**Point defects in crystals that contain titanium compared by change in volume per atom and distance to the site's neighbours**

For this comparison I took 8 point defects in crystals that contain titanium and calculated their change in volume per atom and distance to the site's neighbours with PBE, using VASP 6.6.1.

```
crystal     crystal structure                                             defect  change in volume (%)  mean distance to neighbours (Å)
Ti2WMoSi4                Pmm2                                           12.5% Sb                   4.4                            2.894
TiNiSi2                Pmn2_1                                             25% Hf                   2.5                            2.796
Ti                       Cmmm  8.33% Hf, +3% biaxial strain in the (10-10) plane                   1.4                            3.039
TiSi                     Pnma                                             25% Ta                   0.6                            2.653
TiAlPdAs               Pmn2_1                                           12.5% Zn                   0.4                            2.865
Sr3HfTi2O9             P4/mmm                         Bi-doped, cell of 30 atoms                   0.2                            2.784
Ti2CN                    Imm2                                            12.5% O                   0.1                            2.232
ZrTiSi4                  F222                         Ta-doped, cell of 36 atoms                  -1.2                            2.725
```

Ti with 8.33% Hf has the largest distance to the site's neighbours here (3.039 Å), while Ti2CN with 12.5% O sits at the other end with 2.232 Å. I see a general tendency for the change in volume per atom to be larger when the distance to the site's neighbours is larger. It is a tendency, not a law. Bi-doped Sr3HfTi2O9 and TiSi with 25% Ta break the pattern. With 2.784 Å, Bi-doped Sr3HfTi2O9 has the larger distance to the site's neighbours (against 2.653 Å for TiSi with 25% Ta), while its change in volume per atom of 0.2 % is smaller than the 0.6 % of TiSi with 25% Ta. With a distance to the site's neighbours of 2.796 Å for TiNiSi2 with 25% Hf and 2.784 Å for Bi-doped Sr3HfTi2O9, the two are nearly alike in that respect. Their changes in volume per atom, 2.5 % and 0.2 %, are not.